This table gives calculated values of the maximum shift of a host atom and outward shift of the neighbours for 17 indium vacancies, obtained with PET-OMAD-S in UPET.

\begin{tabular}{lrrrr}
\hline
crystal & crystal structure & defect & max. shift of a host atom (Å) & mean outward shift of neighbours (Å) \\
\hline
In2Ag9Sn & Cmmm & In vacancy, cell of 23 atoms & 0.06 & -0.050 \\
In2Bi & P6\_3/mmc & In vacancy (11-fold site), cell of 35 atoms & 0.06 & -0.033 \\
In7Bi & P-6m2 & In vacancy (site 1 of 3), cell of 23 atoms & 0.10 & -0.050 \\
La3InC & Pm-3m & In vacancy, cell of 39 atoms & 0.13 & 0.126 \\
InPd & P4/mmm & In vacancy, +1\% biaxial strain in the (001) plane, cell of 31 atoms & 0.17 & 0.074 \\
InTlS2 & R-3m & In vacancy, cell of 27 atoms & 0.21 & 0.206 \\
LaInPt4 & I-4m2 & In vacancy, +1\% biaxial strain in the (001) plane, cell of 23 atoms & 0.25 & -0.014 \\
Al3In2Sb2As3 & Cm & In vacancy (next to 4 As), cell of 29 atoms & 0.40 & -0.369 \\
In6SbAs5 & Pm & In vacancy (site 3 of 6), cell of 23 atoms & 0.41 & -0.253 \\
AlInSbN & P3m1 & In vacancy, cell of 35 atoms & 0.52 & 0.514 \\
Ga3InAs4 & Amm2 & In vacancy, cell of 31 atoms & 0.52 & -0.419 \\
Ga2InSbAs2 & Imm2 & In vacancy, −1\% biaxial strain in the (001) plane, cell of 29 atoms & 0.58 & -0.426 \\
GaInAs2 & R3m & In vacancy, cell of 27 atoms & 0.58 & -0.498 \\
AlIn2Sb3 & I-4m2 & In vacancy, cell of 29 atoms & 0.59 & -0.520 \\
GaInBiSb & R3m & In vacancy, cell of 27 atoms & 0.62 & -0.548 \\
Sc2In & P6\_3/mmc & In vacancy, cell of 35 atoms & 1.30 & -0.194 \\
GaInTeSe & – & In vacancy, sheet, cell of 35 atoms & 1.35 & -0.868 \\
\hline
\end{tabular}

The outward shift of the neighbours is largest for the In vacancy in AlInSbN (0.514 Å) and smallest for the In vacancy in GaInTeSe (-0.868 Å). With some exceptions, the crystals with larger maximum shifts of a host atom are those with smaller outward shifts of the neighbours. The In vacancy in AlInSbN and the In vacancy in In2Ag9Sn run against this tendency. Although the maximum shift of a host atom of the In vacancy in AlInSbN is larger, 0.52 Å as against 0.06 Å, its outward shift of the neighbours (0.514 Å) is larger than that of the In vacancy in In2Ag9Sn (-0.050 Å). Another exception is the In vacancy in InTlS2. Its maximum shift of a host atom of 0.21 Å is larger than the 0.06 Å of the In vacancy in In2Bi, yet its outward shift of the neighbours, 0.206 Å, is larger than that of the In vacancy in In2Bi (-0.033 Å). Of the crystals in the table, 5 contain gallium. Their mean outward shift of the neighbours is -0.552 Å, against -0.047 Å for the remaining crystals.